Results for crystals of space group R-3m: maximum zone-centre phonon frequency without LO shift, minimum optical phonon frequency and band gap

I've put the maximum zone-centre phonon frequency without LO shift, minimum optical phonon frequency and band gap of 8 crystals of space group R-3m into the table below. The figures come from r2SCAN+rVV10 calculations run in the unnamed code.

```
crystal	max. phonon at Γ, no LO shift (cm⁻¹)	min. optical phonon at Γ (cm⁻¹)	band gap (eV)
BaPbO2	511.91	-153	0.0
GaS	365.83	76	1.9
PbAs2Te2Se2	213.80	33	0.5
Sn2SeS	182.88	-54	0.0
SnSb2Te4	168.41	33	0.4
PbBr2	124.49	65	2.9
CdPbTe2	117.40	49	0.0
Ba4CdHgSn2	98.27	33	0.0
```

- The 3 crystals that contain tin have a mean band gap of 0.1 eV, compared with 1.1 eV for the rest.
- If you compare two crystals, the one with the larger band gap usually has the higher minimum optical phonon frequency as well.
- PbAs2Te2Se2 goes against this: its band gap is larger than that of CdPbTe2 (0.5 eV against 0.0 eV), yet its minimum optical phonon frequency is lower (33 cm⁻¹ against 49 cm⁻¹).

If you spot a minus sign among the phonon frequencies, that mode is imaginary, and it shows the structure is unstable in the form we've modelled.